Table of surface energy and mean nearest-neighbour distance for films with (110) faces that contain sulfur

Calculations with SevenNet-l3i5 in SevenNet give the surface energy and mean nearest-neighbour distance for each of the 16 films with (110) faces that contain sulfur in the table.

| crystal | crystal structure | film | surface energy (J/m²) | mean nearest-neighbour distance (Å) |
|---|---|---|---|---|
| GdS(110) | rock salt | 9.8 Å | 0.99 | 2.76 |
| LaSO(110) | Cmce | 8.0 Å | 0.80 | 2.20 |
| CaYAsS(110) | P4/mmm | 8.5 Å | 0.55 | 2.84 |
| SiS2(110) | I-42d | 8.0 Å | 0.48 | 2.08 |
| AgGaS2(110) | I-42d | 10.0 Å | 0.35 | 2.33 |
| Mg2SeS(110) | P4/mmm | 8.0 Å | 0.31 | 2.61 |
| MgSnPb4S6(110) | P2/m | 10.8 Å | 0.30 | 2.71 |
| Pb7Se2S5(110) | C2/m | 8.2 Å | 0.27 | 2.76 |
| MgCdS2(110) | P4/mmm | 10.6 Å | 0.25 | 2.63 |
| PbS(110) | rock salt | 12.5 Å | 0.25 | 2.78 |
| SnPb2S3(110) | I4/mmm | 8.9 Å | 0.22 | 2.88 |
| HfSnS4(110) | I4_1/a | 4.4 Å | 0.20 | 2.43 |
| ZnCu2GeSe2S2(110) | Pmn2_1 | 10.0 Å | 0.20 | 2.30 |
| CaSO4(110) | F-43m | 6.0 Å | 0.20 | 1.61 |
| NiCuSe2S2(110) | P2/m | 5.8 Å | 0.13 | 2.27 |
| PbSnS2(110) | P4/mmm | 5.9 Å | 0.05 | 2.63 |

With 2.88 Å, the mean nearest-neighbour distance of SnPb2S3(110) is the largest in the table. The mean nearest-neighbour distance of CaSO4(110), 1.61 Å, is the smallest. Sorting the crystals by surface energy leaves the mean nearest-neighbour distance without any clear order, so the two appear unrelated in this set.